The table below lists the maximum atomic spin moment and band gap of 6 sheets that contain bromine, calculated at the MS2 level with GPAW 26.7.0. The geometries were taken from earlier relaxations performed with PBEsol.

```
crystal,max. spin moment of an atom (μB),band gap (eV)
CuBr2,0.52,0.00
VAsBr,0.87,0.40
CoBr2,2.49,1.23
VCrBr5Cl,2.72,1.37
VCrBr3Cl3,2.71,1.42
VCrBr6,2.73,0.00
```

No systematic connection between the band gap and the maximum atomic spin moment is apparent in these data.